The table below summarises the product of resistivity and mean free path, c-axis phonon-limited resistivity at 300 K and maximum zone-centre phonon frequency without LO shift of 9 crystals of two elements. All values were obtained from PBEsol calculations performed in the unnamed code.

| crystal | structure | resistivity × mean free path (×10⁻¹⁶ Ω m²) | c-axis phonon-limited resistivity at 300 K (μΩ cm) | max. phonon at Γ, no LO shift (cm⁻¹) |
|---|---|---|---|---|
| SrSi2 | I4_1/amd | 24.96 | 48 | 435.53 |
| CuRu3 | P4/mmm | 5.06 | 31 | 245.47 |
| NiS | NiAs type | 10.37 | 28 | 291.24 |
| TiCu | P4/nmm | 10.40 | 20 | 310.95 |
| In3Rh2 | P-3m1 | 10.01 | 18 | 201.62 |
| TiMo2 | I4/mmm | 7.45 | 16 | 264.46 |
| PtIr3 | P-6m2 | 4.44 | 15 | 202.95 |
| Ta3Nb | P4/mmm | 4.21 | 14 | 194.64 |
| Rh5Mo | P-62m | 7.41 | 11 | 252.04 |

On the whole, the data show a positive tendency, with a higher maximum zone-centre phonon frequency without LO shift mostly found alongside a larger product of resistivity and mean free path. In3Rh2 and CuRu3 run counter to this tendency. The product of resistivity and mean free path of In3Rh2 (10.01 ×10⁻¹⁶ Ω m²) exceeds that of CuRu3 (5.06 ×10⁻¹⁶ Ω m²), whereas the maximum zone-centre phonon frequency without LO shift of In3Rh2 (201.62 cm⁻¹) is lower than that of CuRu3 (245.47 cm⁻¹). Values of the maximum zone-centre phonon frequency without LO shift range from 194.64 cm⁻¹ for Ta3Nb to 435.53 cm⁻¹ for SrSi2.